### Crystals that contain gold: densities of states at the Fermi level

The densities of states at the Fermi level listed here for 6 crystals that contain gold are calculated values. We obtained them with r2SCAN in the unnamed plane-wave code. The crystal structures were relaxed beforehand with a different method, PBE. The column with the mean atomic mass was not calculated. It is simply worked out from the chemical formula.

| crystal | structure | mean atomic mass (u) | DOS at the Fermi level (states/eV per atom) |
|---|---|---|---|
| Mn6AlAuC2 | P4/mmm | 57.8 | 0.6 |
| MgCoAu | Amm2 | 93.4 | 0.5 |
| Mn6GaAuC2 | P4/mmm | 62.0 | 0.4 |
| Mn6InAuC2 | P4/mmm | 66.5 | 0.4 |
| LuZrAu3Pt | Cm | 175.4 | 0.3 |
| LuZrAu4 | C2/m | 175.7 | 0.2 |

Across the table, a higher mean atomic mass tends to go with a lower density of states at the Fermi level. Compare MgCoAu with Mn6GaAuC2. Although MgCoAu has the higher mean atomic mass (93.4 u, against 62.0 u), its density of states at the Fermi level of 0.5 states/eV per atom is higher than the 0.4 states/eV per atom of Mn6GaAuC2.

Mn6AlAuC2 has the highest density of states at the Fermi level in the table, at 0.6 states/eV per atom. The lowest density of states at the Fermi level belongs to LuZrAu4, at 0.2 states/eV per atom. The mean density of states at the Fermi level is 0.5 states/eV per atom among the 3 crystals that contain carbon and 0.3 states/eV per atom among the others.